Below are 8 point defects in crystals that contain selenium. For each one, unnamed-code calculations at the rVV10 level give the maximum atomic spin moment and distance to the site's neighbours shown.

| crystal | crystal structure | defect | max. spin moment of an atom (μB) | mean distance to neighbours (Å) |
|---|---|---|---|---|
| TiVSn2Se8 | Cm | I-doped, cell of 24 atoms | 1.176 | 2.9735 |
| MoSe2 | P6_3/mmc | 12.5% Ca | 0.423 | 2.7466 |
| Mo4Te4Se3S | P3m1 | Fe-doped, cell of 48 atoms | 1.949 | 2.6737 |
| TaSe2 | P6_3/mmc | 6.25% V | 1.422 | 2.5942 |
| InSe | R3m | Ta-doped, cell of 28 atoms | 0.895 | 2.5895 |
| TaMo4Se10 | P1 | V-doped, cell of 30 atoms | 0.524 | 2.5315 |
| GaSe | P-6m2 | Co-doped, cell of 32 atoms | 1.740 | 2.3784 |
| Co3Cu3Se2S4 | P3m1 | 16.7% Cl | 0.698 | 2.3030 |

In this table the distance to the site's neighbours does not follow the maximum atomic spin moment in any clear way. The distance to the site's neighbours ranges from 2.3030 Å for Co3Cu3Se2S4 with 16.7% Cl up to 2.9735 Å for I-doped TiVSn2Se8.